Point defects in crystals that contain oxygen: maximum gap near the Fermi level and maximum shift of a host atom

The following table gives calculated values of maximum gap near the Fermi level and maximum shift of a host atom for 14 point defects in crystals that contain oxygen. All calculations used r2SCAN and were run in VASP.

| crystal | crystal structure | defect | max. gap near the Fermi level (eV) | max. shift of a host atom (Å) |
|---|---|---|---|---|
| MnO2 | P4_2nm | Mn vacancy, cell of 35 atoms | 0.560 | 0.185 |
| Fe2Se3O9 | P6_3/m | Fe-on-Se antisite, cell of 28 atoms | 0.831 | 0.139 |
| WO3 | P-42_1m | Li interstitial, cell of 33 atoms | 1.057 | 0.190 |
| YV2InO8 | I-4 | V vacancy (site 1 of 2), cell of 23 atoms | 1.604 | 0.288 |
| NaCrO2 | R-3m | Cr vacancy, cell of 27 atoms | 1.815 | 0.243 |
| Mg2As2O7 | C2/m | O interstitial, cell of 34 atoms | 1.945 | 0.455 |
| KNbO3 | Amm2 | H interstitial, cell of 31 atoms | 2.142 | 0.286 |
| ZrTiO4 | Pc | O vacancy (site 3 of 4), cell of 23 atoms | 2.333 | 0.201 |
| TiCd2SnO6 | R3 | H interstitial, cell of 41 atoms | 2.711 | 0.352 |
| Ba2ZnWO6 | Fm-3m | Zn-on-W antisite, cell of 40 atoms | 3.097 | 0.138 |
| Ba2ZnGe2O7 | P-42_1m | Ba vacancy, cell of 23 atoms | 3.662 | 0.419 |
| HfSiO4 | I4_1/amd | Si-on-Hf antisite, cell of 36 atoms | 4.162 | 0.412 |
| Si3GeO8 | Cmmm | Ge-on-Si antisite (site 2 of 2), cell of 24 atoms | 4.733 | 0.081 |
| CaLi2SiO4 | I-42m | Ca-on-Li antisite, cell of 32 atoms | 5.523 | 0.251 |

Reading down the maximum shift of a host atom column, the largest value is that of the O interstitial in Mg2As2O7, 0.455 Å, and the smallest value is that of the Ge-on-Si antisite in Si3GeO8, 0.081 Å. Within this set, the maximum gap near the Fermi level does not follow the maximum shift of a host atom in any clear way. The Fe-on-Se antisite in Fe2Se3O9 and the Zn-on-W antisite in Ba2ZnWO6 have nearly the same maximum shift of a host atom, 0.139 Å and 0.138 Å, but clearly different maximum gaps near the Fermi level: 0.831 eV and 3.097 eV.